The following table summarises calculated density, effective electron mass and mean nearest-neighbour distance for 15 crystals that contain tantalum, obtained with LDA in VASP 6.6.1.

```
crystal             density (g/cm³)  electron mass (mₑ)  mean nearest-neighbour distance (Å)
LaScTa2O8 (C2)                  7.8               1.415                               1.9648
TaNbGa2O8 (I-4m2)               6.9               1.351                               1.8321
TaNbH2O6 (R32)                  7.1               0.525                               1.5511
LuTaGe2O6 (Fm-3m)               7.5               0.278                               2.1449
YTaGe2O6 (Fm-3m)                6.2               0.279                               2.1575
LuScTa2O8 (I-4m2)               7.5               1.100                               1.8886
K2TaSbO6 (P4/mmm)               6.4               0.252                               2.1374
Ba2TaSbO6 (Fm-3m)               7.5               0.743                               2.2011
NaTaNbCuO6 (R3)                 6.9               0.761                               1.9742
TaAlGe2O6 (Fm-3m)               6.8               0.273                               2.0268
Ta3Al3N8 (P-6)                  6.4               0.816                               1.8638
TaAlSi2O8 (I-4m2)               5.7               1.173                               1.6769
NaTaSO2 (P4/mmm)                6.0               0.257                               2.2119
SrLi2TaNbO7 (I4mm)              5.9               0.410                               2.0172
Ta3VO10 (Pm)                    6.9               2.149                               1.8671
```

The two ends of the range in mean nearest-neighbour distance are marked by NaTaSO2, with 2.2119 Å, and by TaNbH2O6, with 1.5511 Å. In these crystals, a larger mean nearest-neighbour distance generally goes along with a smaller effective electron mass. A counterexample is provided by LaScTa2O8, whose mean nearest-neighbour distance of 1.9648 Å is larger than the 1.5511 Å of TaNbH2O6, while its effective electron mass of 1.415 mₑ is larger than that of TaNbH2O6, which is 0.525 mₑ. The same kind of departure appears for Ba2TaSbO6 and TaAlGe2O6. The mean nearest-neighbour distance is larger for Ba2TaSbO6 than for TaAlGe2O6 (2.2011 Å and 2.0268 Å), and yet the effective electron mass of Ba2TaSbO6 is larger (0.743 mₑ, compared with 0.273 mₑ). For LuScTa2O8 and Ta3VO10, the mean nearest-neighbour distance takes almost the same value (1.8886 Å and 1.8671 Å), whereas the effective electron mass clearly does not (1.100 mₑ and 2.149 mₑ).